We calculated the lattice parameters a of 7 crystals of space group I-42m with PBEsol, using the unnamed plane-wave code. The table shows the results. The mean atomic mass was not calculated with the method above. It follows from the chemical formula.

| crystal | a (Å) | mean atomic mass (u) |
|---|---|---|
| K2SnHgSe4 | 8.00 | 89 |
| BaAg2SnSe4 | 7.20 | 98 |
| BaAg2GeS4 | 6.73 | 69 |
| CdCu2GeSe4 | 5.73 | 79 |
| Cu2ZnSnSe4 | 5.66 | 78 |
| Cu3SbSe4 | 5.63 | 79 |
| Cu3SbS4 | 5.34 | 55 |

The lattice parameter a and the mean atomic mass tend to rise together: a larger lattice parameter a usually goes with a higher mean atomic mass. Compared with Cu3SbSe4, BaAg2GeS4 has a larger lattice parameter a (6.73 Å against 5.63 Å) but a lower mean atomic mass (69 u against 79 u), which runs against the trend. The lattice parameter a of K2SnHgSe4, 8.00 Å, is the largest value in the table, and that of Cu3SbS4, 5.34 Å, is the smallest. For the 4 crystals that contain copper, the mean lattice parameter a comes to 5.59 Å. The remaining crystals have a mean of 7.31 Å.